**Crystals of space group Fm-3m and their Debye temperature, longitudinal speed of sound, density and shear modulus**

This table contains 12 crystals of space group Fm-3m. Their Debye temperature, longitudinal speed of sound, density and shear modulus were computed with EAM in LAMMPS.

```json
[
  {"crystal": "Au7Pd", "elastic Debye temperature (K)": 170, "longitudinal speed of sound (km/s)": 3.4, "density (g/cm³)": 18.48, "shear modulus (GPa)": 30.49},
  {"crystal": "FeAu7", "elastic Debye temperature (K)": 194, "longitudinal speed of sound (km/s)": 3.5, "density (g/cm³)": 18.37, "shear modulus (GPa)": 38.86},
  {"crystal": "Ta3W", "elastic Debye temperature (K)": 281, "longitudinal speed of sound (km/s)": 4.3, "density (g/cm³)": 17.40, "shear modulus (GPa)": 82.61},
  {"crystal": "Ta3Fe", "elastic Debye temperature (K)": 226, "longitudinal speed of sound (km/s)": 3.8, "density (g/cm³)": 15.76, "shear modulus (GPa)": 44.69},
  {"crystal": "Ta3Mo", "elastic Debye temperature (K)": 289, "longitudinal speed of sound (km/s)": 4.5, "density (g/cm³)": 15.35, "shear modulus (GPa)": 76.62},
  {"crystal": "WMo3", "elastic Debye temperature (K)": 432, "longitudinal speed of sound (km/s)": 6.2, "density (g/cm³)": 12.43, "shear modulus (GPa)": 131.82},
  {"crystal": "TaMo3", "elastic Debye temperature (K)": 395, "longitudinal speed of sound (km/s)": 5.8, "density (g/cm³)": 12.09, "shear modulus (GPa)": 108.48},
  {"crystal": "Fe3W", "elastic Debye temperature (K)": 417, "longitudinal speed of sound (km/s)": 5.6, "density (g/cm³)": 11.90, "shear modulus (GPa)": 98.86},
  {"crystal": "AlPd7", "elastic Debye temperature (K)": 282, "longitudinal speed of sound (km/s)": 4.7, "density (g/cm³)": 10.73, "shear modulus (GPa)": 45.72},
  {"crystal": "AgMo3", "elastic Debye temperature (K)": 393, "longitudinal speed of sound (km/s)": 5.7, "density (g/cm³)": 10.04, "shear modulus (GPa)": 90.03},
  {"crystal": "FeMo3", "elastic Debye temperature (K)": 445, "longitudinal speed of sound (km/s)": 6.0, "density (g/cm³)": 9.73, "shear modulus (GPa)": 104.90},
  {"crystal": "Ti6AgAu", "elastic Debye temperature (K)": 265, "longitudinal speed of sound (km/s)": 4.6, "density (g/cm³)": 6.82, "shear modulus (GPa)": 29.32}
]
```

Among the crystals listed, Au7Pd has the highest density, at 18.48 g/cm³, and Ti6AgAu the lowest, at 6.82 g/cm³. Crystals with a higher longitudinal speed of sound tend to have a lower density. An exception is formed by WMo3 and Ti6AgAu: WMo3 has the higher longitudinal speed of sound (6.2 km/s against 4.6 km/s), yet its density is higher (12.43 g/cm³ against 6.82 g/cm³).